Band gaps of crystals that contain iodine

For 10 crystals that contain iodine, the table gives the band gaps as calculated with LAK. The calculations were run in VASP 6.6.1. The crystal structures were relaxed beforehand with a different method, PBEsol. I added the mean atomic mass for comparison. It comes from the formula, not from the calculations.

```
crystal      structure  band gap (eV)  mean atomic mass (u)
CsI          CsCl type           4.48                129.91
ScGeSe2I         I-4m2           0.98                 80.49
K4SnI6            Pbam           3.01                 94.23
La2Ni2I          P-6m2           0.00                104.42
NaLiICl         P4/mmm           5.25                 48.07
BaLi4Se2I2      P4/mmm           1.78                 64.09
CaLi4Se2I2      P4/mmm           2.91                 53.29
Cs2SeI3Br3         R3m           1.48                107.24
Li2Al2P2IBr       P3m1           0.00                 42.07
SrLi4Se2I2      P4/mmm           2.50                 58.57
```

In the series CaLi4Se2I2 2.91 eV, SrLi4Se2I2 2.50 eV, BaLi4Se2I2 1.78 eV, only one element changes, moving down a group of the periodic table, and the band gap falls at every step. I don't see a clear connection between the mean atomic mass and the band gap in these results.